Here we look at 7 crystals of the NiAs type. For each of them the table gives the c-axis phonon-limited resistivity at 300 K, density, density of states near the Fermi level and lattice parameter a, calculated with PBEsol in ABINIT.

```
crystal	c-axis phonon-limited resistivity at 300 K (μΩ cm)	density (g/cm³)	DOS within 0.2 eV of the Fermi level (states/eV per atom)	a (Å)
TiS	33.5	4.65	0.57	3.21
ZrTe	28.9	7.82	0.38	3.69
HfS	25.0	10.60	0.29	3.30
VP	23.1	5.28	0.60	3.08
NbC	19.7	7.92	0.48	3.10
NbN	12.3	8.50	0.20	2.96
WP	10.8	12.53	0.37	3.20
```

Among the crystals in the table, TiS has the highest c-axis phonon-limited resistivity at 300 K (33.5 μΩ cm), and WP has the lowest c-axis phonon-limited resistivity at 300 K (10.8 μΩ cm). If we compare the c-axis phonon-limited resistivity at 300 K with the density, we see a general tendency for a higher c-axis phonon-limited resistivity at 300 K to come with a lower density. The tendency is not without exceptions. Compare HfS with NbC: the c-axis phonon-limited resistivity at 300 K of HfS, 25.0 μΩ cm, is higher than the 19.7 μΩ cm of NbC, and yet the density of HfS, 10.60 g/cm³, is higher than that of NbC, 7.92 g/cm³.